What follows is a table of 8 crystals of space group Imm2 that contain carbon. For each, the volume per atom, minimum optical phonon frequency and maximum zone-centre phonon frequency without LO shift come from calculations with PET-OMAD-S, carried out in UPET 0.3.1.

| crystal | volume per atom (Å³) | min. optical phonon at Γ (cm⁻¹) | max. phonon at Γ, no LO shift (cm⁻¹) |
|---|---|---|---|
| SiSn8C | 28.64 | 18.49 | 384.76 |
| Si2GeSnC2 | 14.89 | 77.03 | 743.13 |
| HfSi2SnC2 | 14.68 | -57.99 | 851.13 |
| Hf4NbC3N2 | 11.67 | 98.22 | 644.36 |
| TaNbC2 | 11.32 | 159.97 | 556.50 |
| LiAuB2C2 | 9.61 | -130.95 | 1119.42 |
| LiAgB2C2 | 9.00 | -115.72 | 1071.28 |
| LiCuB2C2 | 8.11 | 75.53 | 1123.13 |

- Of all the crystals in the table, SiSn8C has the largest volume per atom, at 28.64 Å³, and LiCuB2C2 has the smallest, at 8.11 Å³.
- The maximum zone-centre phonon frequency without LO shift and the volume per atom are broadly linked in an inverse way, in that crystals with a higher maximum zone-centre phonon frequency without LO shift mostly show a smaller volume per atom.
- Compare Si2GeSnC2 and TaNbC2: the maximum zone-centre phonon frequency without LO shift is higher for Si2GeSnC2 (743.13 cm⁻¹, against 556.50 cm⁻¹), while the volume per atom is larger (14.89 Å³, against 11.32 Å³).
- Of the crystals in the table, 3 contain silicon. Their mean volume per atom is 19.40 Å³, against 9.94 Å³ for the others.

The table gives the phonon frequencies of the structure. Where a frequency appears with a minus sign, it is in fact imaginary, and the structure in this form is unstable.